Crystals of four elements: band gap, formation energy, volume per atom and density

For 9 crystals of four elements I have put together the band gap, formation energy, volume per atom and density below. None of these numbers are measured. They come from PBE+D3 calculations run in VASP.

```
crystal               band gap (eV)  formation energy (eV/atom)  volume per atom (Å³)  density (g/cm³)
Rb2Pb2H5Br (P4/mmm)            0.00                     -0.1915                 23.95             4.65
Rb2Sn2H5Br (P4/mmm)            0.00                     -0.1684                 22.04             3.72
SrLa2Cu2O6 (I4/mmm)            0.00                     -2.3159                 13.39             6.64
CdSnAsP (I2_12_12_1)           0.00                     -0.1471                 26.89             5.20
La2Cu2PbO6 (I4/mmm)            0.00                     -1.9684                 13.58             7.87
AlGaIn2As4 (P-42m)             0.19                     -0.3131                 25.87             5.02
AlIn2SbP2 (Imm2)               0.27                     -0.2245                 26.90             4.53
Cs2Sn2Br3Cl3 (P-4m2)           0.64                     -1.5586                 37.13             3.80
Cd3Br2Cl2F2 (Fmmm)             2.21                     -1.3055                 29.08             3.84
```

Of the crystals in the table, Cs2Sn2Br3Cl3 has the largest volume per atom (37.13 Å³) and SrLa2Cu2O6 the smallest volume per atom (13.39 Å³). On the whole, the band gap goes up with the volume per atom: where the volume per atom is larger, the band gap is mostly larger too. An example that does not fit is CdSnAsP, whose volume per atom of 26.89 Å³ is larger than the 25.87 Å³ of AlGaIn2As4, while its band gap, at 0.00 eV, is smaller than the 0.19 eV of AlGaIn2As4. The 4 crystals that contain bromine have a mean volume per atom of 28.05 Å³, the others one of 21.33 Å³.